SevenNet was used with SevenNet-0 to calculate bulk modulus, lattice parameter a, shear modulus and Poisson's ratio. The calculations cover 11 crystals with the cubic perovskite structure that contain fluorine. The table below gives the results.

\begin{tabular}{lrrrr}
\hline
crystal & bulk modulus (GPa) & a (Å) & shear modulus (GPa) & Poisson's ratio \\
\hline
RbNiF3 & 71 & 4.14 & 32.4 & 0.302 \\
KMnF3 & 55 & 4.26 & 26.6 & 0.291 \\
CsNiF3 & 76 & 4.24 & 32.5 & 0.314 \\
BaCuF3 & 69 & 4.26 & 13.9 & 0.406 \\
KFeF3 & 56 & 4.18 & 16.8 & 0.363 \\
KPdF3 & 63 & 4.31 & 17.2 & 0.375 \\
RbZnF3 & 66 & 4.19 & 31.0 & 0.298 \\
RbHgF3 & 45 & 4.63 & 14.5 & 0.354 \\
RbCdF3 & 54 & 4.51 & 22.1 & 0.320 \\
KMgF3 & 69 & 4.05 & 43.2 & 0.241 \\
KNiF3 & 70 & 4.07 & 33.2 & 0.295 \\
\hline
\end{tabular}

- The bulk modulus and the lattice parameter a mostly move in opposite directions. Where the bulk modulus is higher, the lattice parameter a is usually smaller.
- CsNiF3 and KMgF3 are an example of an exception. Although the bulk modulus of CsNiF3 is higher, at 76 GPa against 69 GPa, its lattice parameter a is larger, at 4.24 Å against 4.05 Å.
- The comparison of BaCuF3 with KFeF3 gives another exception. BaCuF3 reaches the higher bulk modulus of the two, with 69 GPa for BaCuF3 and 56 GPa for KFeF3. For lattice parameter a, the value of BaCuF3 is larger, with 4.26 Å for BaCuF3 and 4.18 Å for KFeF3.